## Computed maximum shift of a host atom, outward shift of the neighbours and defect formation energy of point defects in crystals that contain chlorine

For 9 point defects in crystals that contain chlorine, the maximum shift of a host atom, outward shift of the neighbours and defect formation energy were calculated with PET-OMat-S using UPET 0.3.1, and the results are collected in the table.

| crystal | crystal structure | defect | max. shift of a host atom (Å) | mean outward shift of neighbours (Å) | defect formation energy (eV) |
|---|---|---|---|---|---|
| Li2MnCl4 | I4/mmm | Li-on-Mn antisite, cell of 28 atoms | 0.133 | 0.054 | -1.21 |
| Cs2PdCl4 | P4/mmm | Cl vacancy, cell of 27 atoms | 0.267 | 0.207 | 2.55 |
| ThCl4 | I4_1/amd | Th vacancy, cell of 29 atoms | 0.598 | 0.284 | -0.04 |
| Na6S2ClO8F | Fm-3m | Cl-on-S antisite, cell of 36 atoms | 0.137 | -0.027 | 8.05 |
| Cs2BrCl | P4/mmm | Cl-on-Br antisite, cell of 32 atoms | 0.047 | -0.047 | -0.41 |
| CsRbICl | P4mm | Cl-on-I antisite, cell of 32 atoms | 0.413 | -0.225 | -0.96 |
| Au2BrCl | I4_1md | Cl-on-Br antisite, −2.4% biaxial strain in the (001) plane, cell of 32 atoms | 0.084 | -0.052 | -0.28 |
| Ni3Sn2PCl | R3m | Cl vacancy, cell of 27 atoms | 0.294 | -0.098 | 1.26 |
| WPCl | – | W-on-P antisite, sheet, cell of 36 atoms | 0.213 | -0.032 | 2.69 |

In this table, the maximum shift of a host atom and the defect formation energy showed no clear relation. The maximum shift of a host atom ranged from 0.047 Å for the Cl-on-Br antisite in Cs2BrCl to 0.598 Å for the Th vacancy in ThCl4, so these two crystals had the smallest and the largest maximum shift of a host atom in the set.

All defects were treated as neutral. Their energies were taken relative to the pure elements, with which the atoms were exchanged.